# Crystals of space group I4/mmm that contain nitrogen and their elastic constant C12 and lattice parameter a

Using UPET 0.3.1 at the PET-MAD-S 1.6 level, we obtain the elastic constant C12 and lattice parameter a for 18 crystals of space group I4/mmm that contain nitrogen. The table below summarizes them.

```json
[
  {"crystal": "YSc2InN4", "C12 (GPa)": 92.75, "a (Å)": 4.6709},
  {"crystal": "Sc3BN4", "C12 (GPa)": 80.24, "a (Å)": 4.5684},
  {"crystal": "Hf4CN2", "C12 (GPa)": 81.51, "a (Å)": 4.5465},
  {"crystal": "Sc3GaN4", "C12 (GPa)": 96.73, "a (Å)": 4.4550},
  {"crystal": "Ta4CN2", "C12 (GPa)": 123.01, "a (Å)": 4.4064},
  {"crystal": "Ti4CN2", "C12 (GPa)": 104.47, "a (Å)": 4.2482},
  {"crystal": "Ti2N2O", "C12 (GPa)": 166.42, "a (Å)": 3.7539},
  {"crystal": "YSc2N3", "C12 (GPa)": 73.02, "a (Å)": 3.2918},
  {"crystal": "Zr3CN2", "C12 (GPa)": 162.63, "a (Å)": 3.2776},
  {"crystal": "Hf5C2N3", "C12 (GPa)": 175.72, "a (Å)": 3.2343},
  {"crystal": "Zr3Ta2CN4", "C12 (GPa)": 226.08, "a (Å)": 3.2002},
  {"crystal": "Hf4RuN5", "C12 (GPa)": 210.64, "a (Å)": 3.1823},
  {"crystal": "Zr2HfTi2N5", "C12 (GPa)": 191.78, "a (Å)": 3.1578},
  {"crystal": "Sc2GaN3", "C12 (GPa)": 45.79, "a (Å)": 3.1368},
  {"crystal": "TiTa2N3", "C12 (GPa)": 284.71, "a (Å)": 3.0688},
  {"crystal": "Ti2NbCN2", "C12 (GPa)": 209.40, "a (Å)": 3.0681},
  {"crystal": "ZrTi4N5", "C12 (GPa)": 204.97, "a (Å)": 3.0661},
  {"crystal": "Nb2VCN2", "C12 (GPa)": 311.89, "a (Å)": 3.0598}
]
```

The table shows a general tendency for the lattice parameter a to drop as the elastic constant C12 grows. Compare Ta4CN2 with Sc2GaN3. The elastic constant C12 of Ta4CN2 is higher (123.01 GPa against 45.79 GPa), while its lattice parameter a is larger (4.4064 Å against 3.1368 Å). A comparison of Sc3GaN4 with YSc2N3 gives one more exception. The elastic constant C12 is higher for Sc3GaN4 (96.73 GPa) than for YSc2N3 (73.02 GPa), but the lattice parameter a is larger for Sc3GaN4 (4.4550 Å) than for YSc2N3 (3.2918 Å). Nb2VCN2 shows the highest elastic constant C12 in the table (311.89 GPa), while Sc2GaN3 shows the lowest (45.79 GPa). A mean elastic constant C12 of 77.71 GPa characterizes the 5 crystals that contain scandium, compared with 188.71 GPa for the others.